### Table of Debye temperature and formation energy for crystals that contain antimony

This table contains calculated values of the Debye temperature and formation energy for 13 crystals that contain antimony. The calculations were made with PET-OMat-S in UPET.

\begin{tabular}{lrrr}
\hline
crystal & structure & elastic Debye temperature (K) & formation energy (eV/atom) \\
\hline
LiSbTe2 & Fd-3m & 194.07 & -0.4465 \\
Al3GaSbAs3 & R3m & 334.75 & -0.3437 \\
Ba2Mg4Pb3Sb & P-4m2 & 181.07 & -0.4223 \\
Al2Ga4Sb3P3 & Pm & 314.52 & -0.2385 \\
CrCoSb4 & P2/m & 287.01 & 0.0071 \\
AlGa6InSb8 & F-43m & 238.14 & -0.1287 \\
CrMoSb4 & P2/m & 247.73 & 0.1616 \\
SbAs3 & Pm & 246.48 & 0.0183 \\
Mg2Cu2SnSb & Pmn2\_1 & 295.20 & -0.2214 \\
AlBSbAs & Pmm2 & 359.97 & 0.1615 \\
Ga2In3Sb4As & Imm2 & 208.72 & -0.1267 \\
AlIn3SbN3 & Pm & 303.43 & -0.1251 \\
Fe3NiSbAs7 & Pm & 412.80 & -0.1952 \\
\hline
\end{tabular}

Sorting by the Debye temperature does not bring the formation energy into any recognisable order. A Debye temperature of 412.80 K is calculated for Fe3NiSbAs7, the highest value in the table. The lowest, 181.07 K, belongs to Ba2Mg4Pb3Sb.